### Results for films with (11-20) faces: surface energy, density of states near the Fermi level and mean nearest-neighbour distance

This brief records the surface energy, density of states near the Fermi level and mean nearest-neighbour distance calculated for 11 films with (11-20) faces. All values came from PBE calculations run in VASP 6.6.1.

<table>
<tr><th>crystal</th><th>crystal structure</th><th>film</th><th>surface energy (J/m²)</th><th>DOS within 0.2 eV of the Fermi level (states/eV per atom)</th><th>mean nearest-neighbour distance (Å)</th></tr>
<tr><td>Ir(11-20)</td><td>hcp</td><td>5.5 Å</td><td>2.9</td><td>1.684</td><td>2.63</td></tr>
<tr><td>ScNb(11-20)</td><td>WC type</td><td>6.1 Å</td><td>1.3</td><td>1.538</td><td>2.80</td></tr>
<tr><td>IrRu(11-20)</td><td>R-3m</td><td>6.8 Å</td><td>2.9</td><td>1.420</td><td>2.60</td></tr>
<tr><td>Zr(11-20)</td><td>hcp</td><td>9.7 Å</td><td>1.6</td><td>1.107</td><td>3.06</td></tr>
<tr><td>HfGa(11-20)</td><td>WC type</td><td>7.8 Å</td><td>1.3</td><td>0.876</td><td>2.84</td></tr>
<tr><td>GaIr2Pb(11-20)</td><td>P-6m2</td><td>7.9 Å</td><td>1.2</td><td>0.862</td><td>2.55</td></tr>
<tr><td>TiS(11-20)</td><td>WC type</td><td>9.8 Å</td><td>1.7</td><td>0.807</td><td>2.44</td></tr>
<tr><td>Re(11-20)</td><td>hcp</td><td>8.3 Å</td><td>3.1</td><td>0.790</td><td>2.56</td></tr>
<tr><td>NbVN2(11-20)</td><td>P3m1</td><td>9.3 Å</td><td>1.4</td><td>0.754</td><td>1.90</td></tr>
<tr><td>HfNbN2(11-20)</td><td>P-6m2</td><td>9.1 Å</td><td>2.3</td><td>0.504</td><td>2.14</td></tr>
<tr><td>Be(11-20)</td><td>hcp</td><td>6.8 Å</td><td>2.1</td><td>0.117</td><td>2.15</td></tr>
</table>

Zr(11-20) had the largest mean nearest-neighbour distance, at 3.06 Å, and NbVN2(11-20) the smallest, at 1.90 Å. Crystals with a higher density of states near the Fermi level mostly had a larger mean nearest-neighbour distance as well. Against this, Ir(11-20) had a higher density of states near the Fermi level than Zr(11-20) (1.684 states/eV per atom and 1.107 states/eV per atom), while its mean nearest-neighbour distance was smaller (2.63 Å and 3.06 Å).